Calculated electron affinity, minimum direct gap and ionisation energy of films with (100) faces

The table covers 6 films with (100) faces. Its columns give the electron affinity, minimum direct gap and ionisation energy, as calculated with PBE0 in the unnamed code. Before the calculations, all structures were relaxed with r2SCAN.

| crystal | crystal structure | film | electron affinity (eV) | minimum direct gap (eV) | ionisation energy (eV) |
|---|---|---|---|---|---|
| SrBiClO2(100) | Cmcm | 11.4 Å | 3.63 | 3.582 | 7.21 |
| GaAlN2(100) | P-4m2 | 14.1 Å | 2.64 | 4.251 | 6.77 |
| In3AsP2(100) | Imm2 | 8.4 Å | 3.39 | 2.484 | 5.88 |
| FeAs2(100) | Pnnm | 7.9 Å | 4.63 | 0.418 | 5.05 |
| MgCdHg3S5(100) | Imm2 | 8.3 Å | 4.02 | 2.700 | 6.72 |
| Ga2In3As5(100) | Imm2 | 4.2 Å | 3.10 | 2.842 | 5.95 |

Most crystals with a larger minimum direct gap show a smaller electron affinity. Compare SrBiClO2(100) and In3AsP2(100). The minimum direct gap is 3.582 eV for SrBiClO2(100) and 2.484 eV for In3AsP2(100). The electron affinity is 3.63 eV for SrBiClO2(100) and 3.39 eV for In3AsP2(100). So SrBiClO2(100) has the larger minimum direct gap but the larger electron affinity. The smallest electron affinity is found for GaAlN2(100), with 2.64 eV. The largest is found for FeAs2(100), with 4.63 eV.